Calculated density, formation energy, band gap and maximum zone-centre phonon frequency without LO shift of crystals that contain sulfur

This table covers 6 crystals that contain sulfur. For each of them it gives the density, formation energy, band gap and maximum zone-centre phonon frequency without LO shift. The values come from r2SCAN calculations run in GPAW.

| crystal | density (g/cm³) | formation energy (eV/atom) | band gap (eV) | max. phonon at Γ, no LO shift (cm⁻¹) |
|---|---|---|---|---|
| MgHgS2 (R3m) | 4.910 | -0.9543 | 1.2 | 331.66 |
| PtS (P4_2/mmc) | 10.112 | -0.5652 | 0.7 | 474.75 |
| PdS (P4_2/mmc) | 6.095 | -0.4698 | 0.0 | 409.97 |
| Sn2PbS3 (P-3m1) | 5.951 | -0.4976 | 0.0 | 234.95 |
| ZnCuAgGeS4 (I-4) | 4.542 | -0.5153 | 0.7 | 369.76 |
| WS3 (ReO3 type) | 4.593 | -0.0595 | 0.0 | 351.19 |

The formation energy ranges from -0.9543 eV/atom for MgHgS2 to -0.0595 eV/atom for WS3. The table shows a tendency. A larger band gap usually comes with a lower formation energy.